The table below lists the Debye temperature, bulk modulus, Poisson's ratio and density of 7 crystals of space group Pmma, calculated with PET-OMAD-S in UPET.

```
crystal   elastic Debye temperature (K)  bulk modulus (GPa)  Poisson's ratio  density (g/cm³)
IrMo                              423.3              306.29             0.28           16.472
TaPt                              312.2              252.98             0.31           19.608
VPt                               394.2              247.65             0.29           14.844
HfTiW2O8                          431.4              233.32             0.36            8.836
NbPt                              340.9              225.39             0.31           15.027
Se                                174.1               55.76             0.40            6.004
MgCd                              204.1               49.46             0.36            5.543
```

Where the bulk modulus is higher, the density is usually higher too. Not every pair follows this. For IrMo and TaPt the bulk modulus is 306.29 GPa and 252.98 GPa, and the density is 16.472 g/cm³ and 19.608 g/cm³, so IrMo has the higher bulk modulus but the lower density.